### Data for nitrogen-doped crystals: distance to the site's neighbours, maximum gap near the Fermi level and substitution energy

I used VASP 6.6.1 with rev-vdW-DF2 to calculate the distance to the site's neighbours, maximum gap near the Fermi level and substitution energy of 6 nitrogen-doped crystals. The table collects the results.

```
crystal   crystal structure                     defect  mean distance to neighbours (Å)  max. gap near the Fermi level (eV)  substitution energy (eV)
AlClO                  Pmmn  N-doped, cell of 24 atoms                             1.96                                 4.7                     5.552
GeS                    Pnma  N-doped, cell of 32 atoms                             1.94                                 1.0                     2.068
CrWSe2S2               P3m1  N-doped, cell of 24 atoms                             1.88                                 0.2                     1.703
ZnSnS2                 R-3m  N-doped, cell of 32 atoms                             1.92                                 0.4                     1.471
PbC2O4                  P-1  N-doped, cell of 28 atoms                             1.31                                 1.1                     2.953
C                      R-3m  N-doped, cell of 32 atoms                             1.41                                 0.2                     0.779
```

Where the substitution energy is higher, the maximum gap near the Fermi level tends to be larger too. The tendency does not hold for N-doped CrWSe2S2 and N-doped ZnSnS2. The substitution energy of N-doped CrWSe2S2 is higher (1.703 eV against 1.471 eV), but its maximum gap near the Fermi level (0.2 eV) is smaller than that of N-doped ZnSnS2 (0.4 eV). The 3 crystals that contain sulfur have a mean maximum gap near the Fermi level of 0.5 eV, the others one of 2.0 eV. I consider only neutral defects, with energies given for atoms exchanged with the pure elements.